I have now computed formation energies for 13 crystals of space group Pmm2 with PBE, running VASP, and the results are collected in the following table. I list the mean atomic mass for reference. It comes from the chemical formula, not from the calculations.

```
crystal	formation energy (eV/atom)	mean atomic mass (u)
AlAg6As	0.01	93.64
MnFe3CoPd3	0.01	75.08
AlSb3As4	-0.01	86.49
Hg4PTe2Br	-0.15	146.05
ScGe2Bi3Te4Se4	-0.31	117.39
Ti2NbMoSi8	-0.41	42.44
Pd12Sn3Sb	-0.45	109.68
Zn3HgSe2S2	-0.59	77.35
Zn3CdTeSe3	-0.61	84.13
HfNb7C2N6	-0.99	58.56
Na5In3O4	-1.02	43.62
Li2TaNbO6	-2.61	38.37
YScO3	-3.28	36.37
```

Among the crystals that contain oxygen, 3 in all, the formation energy averages −2.30 eV/atom, against −0.35 eV/atom for the others. Broadly, a crystal with a higher formation energy also has a higher mean atomic mass in these results. The trend does not hold for MnFe3CoPd3 and Pd12Sn3Sb. Although the formation energy of MnFe3CoPd3 is higher (0.01 eV/atom compared with −0.45 eV/atom), its mean atomic mass of 75.08 u is lower than the 109.68 u of Pd12Sn3Sb.